**On the ionisation energy and effective hole mass of sheets that contain selenium**

In this section we turn to 9 sheets that contain selenium, whose ionisation energy and effective hole mass were calculated with rVV10 using the unnamed plane-wave code and are set out in the table below.

| crystal | form | ionisation energy (eV) | hole mass (mₑ) |
|---|---|---|---|
| PbSeO3 | 2 layers | 6.03 | 3.4 |
| MoSe2 | 4 layers | 5.15 | 1.0 |
| MgPSe3 | 3 layers | 6.05 | 0.6 |
| BiSbTeSe2 | single layer | 5.82 | 0.5 |
| HfIn2Se3 | 2 layers | 4.09 | 0.5 |
| PbAs2Te2Se2 | 2 layers | 5.11 | 0.4 |
| ScSiSe3 | single layer | 6.24 | 0.3 |
| GeSe | 2 layers | 4.80 | 0.3 |
| ZrHf2Se4S2 | 2 layers | 5.85 | 0.2 |

Of the crystals listed, ScSiSe3 has the highest ionisation energy, 6.24 eV, and HfIn2Se3 the lowest, at 4.09 eV. No clear connection between the effective hole mass and the ionisation energy can be made out in this table.